# Young's modulus, effective electron mass and minimum optical phonon frequency of crystals of three elements

The table below lists the Young's modulus, effective electron mass and minimum optical phonon frequency of 9 crystals of three elements, calculated with PBEsol in VASP.

```
crystal,structure,Young's modulus (GPa),electron mass (mₑ),min. optical phonon at Γ (cm⁻¹)
Cs3CdCl5,I4/mcm,17.68,0.5,12.42
CsBiTe2,R-3m,37.16,0.1,43.99
SnPb4Te5,I4/mmm,69.45,0.1,13.58
Al5Sb3As2,I-4m2,81.58,0.1,52.70
Al3InP4,P-43m,106.50,0.5,91.32
ZnSiO3,Amm2,114.43,0.4,74.86
TiNiSn,half-Heusler,188.33,0.7,225.88
ZnSiO3,R32,232.77,0.3,87.16
Mg4ZnO5,C2/m,274.63,0.3,146.64
```

Crystals with a higher Young's modulus mostly have a higher minimum optical phonon frequency as well. SnPb4Te5 and CsBiTe2 go against this: SnPb4Te5 has a Young's modulus of 69.45 GPa and CsBiTe2 one of 37.16 GPa, but the minimum optical phonon frequency is 13.58 cm⁻¹ for SnPb4Te5 and 43.99 cm⁻¹ for CsBiTe2, so that of SnPb4Te5 is lower. TiNiSn has the highest minimum optical phonon frequency in the table, at 225.88 cm⁻¹, and Cs3CdCl5 the lowest, at 12.42 cm⁻¹.